### Calculated work function and density of states near the Fermi level of films with (100) faces

For 7 films with (100) faces, the work function and density of states near the Fermi level were calculated with GPAW with local orbitals at the PBEsol level. The results are given in the table. Structural relaxation had been performed with PBE before the calculations reported here.

```
crystal	crystal structure	film	work function (eV)	DOS within 0.2 eV of the Fermi level (states/eV per atom)
BaSn(100)	Cmcm	8.1 Å	3.1	1.14
HfTiSi2(100)	–	7 Å, Ti at the surface	3.8	0.60
Hf2TiNbSi4(100)	–	7 Å, Nb at the surface	4.0	0.66
Hf2TiVSi4(100)	–	7 Å, V at the surface	4.1	0.65
In5Bi3Sb2(100)	–	12 Å, Sb at the surface	4.3	0.43
HfIrSi2(100)	Pmn2_1	12.1 Å	4.5	0.43
Pt2SiGe(100)	Pmn2_1	7.3 Å	4.9	0.43
```

The density of states near the Fermi level and the work function are found to change in opposite directions in most cases. A departure from this tendency is seen for Hf2TiNbSi4(100) and HfTiSi2(100). Although the density of states near the Fermi level of Hf2TiNbSi4(100) (0.66 states/eV per atom) is higher than that of HfTiSi2(100) (0.60 states/eV per atom), its work function is larger, at 4.0 eV against 3.8 eV.